Films with (11-20) faces that contain carbon: density of states near the Fermi level, surface energy and work function

Using Quantum ESPRESSO 7.5 with PBEsol, we calculated the density of states near the Fermi level, surface energy and work function of 7 films with (11-20) faces that contain carbon. Here are the numbers.

\begin{tabular}{lrrrrr}
\hline
crystal & crystal structure & film & DOS within 0.2 eV of the Fermi level (states/eV per atom) & surface energy (J/m²) & work function (eV) \\
\hline
ZnAl3C3(11-20) & R3m & 6.8 Å & 0.454 & 1.9 & 4.92 \\
WSiC2(11-20) & R3m & 9.3 Å & 0.400 & 2.2 & 4.73 \\
VGaC2(11-20) & P3m1 & 8.4 Å & 0.376 & 1.6 & 4.18 \\
Ga13C2(11-20) & R-3m & 7.6 Å & 0.276 & 1.1 & 4.15 \\
NbWC(11-20) & P3m1 & 7.7 Å & 0.754 & 3.6 & 3.90 \\
TiNbCN(11-20) & P3m1 & 5.9 Å & 0.562 & 2.7 & 3.71 \\
ZrHf2CN(11-20) & R3m & 4.9 Å & 0.911 & 2.8 & 3.50 \\
\hline
\end{tabular}

As a rule of thumb for this table, the higher the surface energy, the higher the density of states near the Fermi level, although the trend is not strict. For WSiC2(11-20) against ZnAl3C3(11-20) it works the other way: the higher surface energy belongs to WSiC2(11-20) (2.2 J/m² against 1.9 J/m²), but the density of states near the Fermi level of WSiC2(11-20) is lower (0.400 states/eV per atom against 0.454 states/eV per atom). The highest surface energy in the table belongs to NbWC(11-20) (3.6 J/m²), and the lowest to Ga13C2(11-20) (1.1 J/m²).